### Crystals that contain strontium: minimum optical phonon frequencies

The minimum optical phonon frequencies below are computed values. We got them with MACE-MPA-0 in MACE, for 14 crystals that contain strontium. Everything is calculated except the mean atomic mass. That one you read off the formula.

| crystal | min. optical phonon at Γ (cm⁻¹) | mean atomic mass (u) |
|---|---|---|
| SrZrO2 (R3m) | 97 | 53 |
| SrCaHf2O6 (Pmm2) | 66 | 58 |
| Sr3SbN (Pm-3m) | 62 | 80 |
| SrCaSb4O12 (P-31m) | 61 | 45 |
| BaSrZr2O6 (Pmm2) | 55 | 50 |
| BaSrAg4O4 (C2) | 31 | 72 |
| SrLaTi2O6 (I-42m) | −41 | 42 |
| SrSc2ZrO6 (P2_1/c) | −66 | 36 |
| Sr2TiPbO6 (I4/m) | −73 | 53 |
| SrCaSn2O6 (Amm2) | −90 | 46 |
| SrCaNb2O6 (I-42m) | −108 | 41 |
| Sr2ZrTiSe6 (P4/mmm) | −109 | 79 |
| Sr2PtWO6 (I4/m) | −126 | 65 |
| Sr2HfTiO6 (Pmm2) | −160 | 50 |

What about the minimum optical phonon frequency and the mean atomic mass? In this table I don't see a clear link between them. Compare SrCaNb2O6 and Sr2ZrTiSe6. The minimum optical phonon frequency is almost the same, −108 cm⁻¹ and −109 cm⁻¹. The mean atomic mass isn't: 41 u against 79 u. A quick word on the phonon table. We write imaginary frequencies as negative numbers. If you see one, the structure is not stable as it stands.